# Calculated minimum optical phonon frequency, minimum direct gap, maximum zone-centre phonon frequency without LO shift and density of crystals of space group P-42m

The following table gives the minimum optical phonon frequency, minimum direct gap, maximum zone-centre phonon frequency without LO shift and density of 17 crystals of space group P-42m, as calculated in VASP with PBE.

| crystal | min. optical phonon at Γ (cm⁻¹) | minimum direct gap (eV) | max. phonon at Γ, no LO shift (cm⁻¹) | density (g/cm³) |
|---|---|---|---|---|
| BaLi2I4 | 24 | 3.8 | 277 | 3.315 |
| Li2MgI4 | 42 | 3.6 | 295 | 3.421 |
| Al2GaInSb4 | 45 | 0.3 | 306 | 4.760 |
| CaZn6CdS8 | 62 | 1.9 | 339 | 3.760 |
| Al4Sb2AsP | 74 | 0.6 | 366 | 3.656 |
| MgZn6CdS8 | 66 | 2.0 | 369 | 3.842 |
| Zr3HfS8 | 23 | 0.9 | 374 | 4.748 |
| Al4SbAs2P | 85 | 0.6 | 383 | 3.495 |
| Al2GaInP4 | 80 | 1.6 | 410 | 3.400 |
| MgZn2SnO4 | 104 | 1.0 | 452 | 5.000 |
| Si14GeSn | 84 | 0.3 | 483 | 2.833 |
| Y2GaInN4 | 122 | 0.4 | 587 | 5.413 |
| B4Sb2AsP | 135 | 0.8 | 699 | 5.273 |
| Hf2TiSnO8 | 39 | 3.2 | 709 | 8.205 |
| Zr2HfTiO8 | 105 | 3.4 | 715 | 6.732 |
| B4SbAs2P | 159 | 1.0 | 742 | 4.980 |
| GaInB2N4 | 175 | 1.8 | 883 | 5.787 |

The density ranges from 2.833 g/cm³ for Si14GeSn to 8.205 g/cm³ for Hf2TiSnO8. In most cases, a higher density goes together with a higher maximum zone-centre phonon frequency without LO shift. Comparing Al2GaInSb4 with Si14GeSn shows an exception. The density of Al2GaInSb4 is higher (4.760 g/cm³ against 2.833 g/cm³), while its maximum zone-centre phonon frequency without LO shift is lower (306 cm⁻¹ against 483 cm⁻¹). In the comparison of CaZn6CdS8 with Al2GaInP4, the tendency is broken as well. The density is 3.760 g/cm³ for CaZn6CdS8 and 3.400 g/cm³ for Al2GaInP4, so CaZn6CdS8 has the higher density. The maximum zone-centre phonon frequency without LO shift of CaZn6CdS8 is still lower, with 339 cm⁻¹ against 410 cm⁻¹. Although MgZn2SnO4 and B4SbAs2P share almost the same density (5.000 g/cm³ against 4.980 g/cm³), the maximum zone-centre phonon frequency without LO shift of MgZn2SnO4 is 452 cm⁻¹ and that of B4SbAs2P is 742 cm⁻¹.

It should be kept in mind that some of these crystals exist only on paper. Calculations like these cannot show whether they can be made.